### Results for crystals that contain indium: density and volume per atom

Each of the 10 crystals that contain indium below is given with its density and volume per atom. These were calculated with MACE-MPA-0 in MACE.

| crystal | structure | density (g/cm³) | volume per atom (Å³) |
|---|---|---|---|
| Ga3In2N5 | R-3m | 7.69 | 10.981 |
| In2O3 | Fdd2 | 7.25 | 12.715 |
| In2CdO4 | Imma | 6.70 | 14.387 |
| Y2AlInO6 | R3 | 5.42 | 12.730 |
| InAlN2 | Pmn2_1 | 5.41 | 13.024 |
| Al5In2BN8 | P3m1 | 4.46 | 11.343 |
| Al3Ga2InAs6 | P31m | 4.43 | 24.504 |
| In2BP3 | P3m1 | 4.27 | 21.612 |
| In3ICl2 | P-6m2 | 4.01 | 37.458 |
| Mg6InCd | P4/mmm | 3.45 | 22.421 |

At 7.69 g/cm³, the density of Ga3In2N5 is the highest here. The density of Mg6InCd, 3.45 g/cm³, is the lowest. The density and the volume per atom tend to run opposite. A higher density usually comes with a smaller volume per atom. Compare In2CdO4 and Al5In2BN8. The density is higher for In2CdO4 (6.70 g/cm³) than for Al5In2BN8 (4.46 g/cm³). The volume per atom is larger for In2CdO4 (14.387 Å³) than for Al5In2BN8 (11.343 Å³). In2CdO4 is denser than Al5In2BN8, although its volume per atom is larger. The reason is the mass of its atoms. On average they weigh 58 u, against 30 u for Al5In2BN8. Density is mean atomic mass over volume per atom. The mean density is 6.46 g/cm³ for the 3 crystals that contain oxygen and 4.82 g/cm³ for the rest. The density of Al5In2BN8 (4.46 g/cm³) is close to that of Al3Ga2InAs6 (4.43 g/cm³). The volume per atom, though, is 11.343 Å³ for Al5In2BN8 and 24.504 Å³ for Al3Ga2InAs6.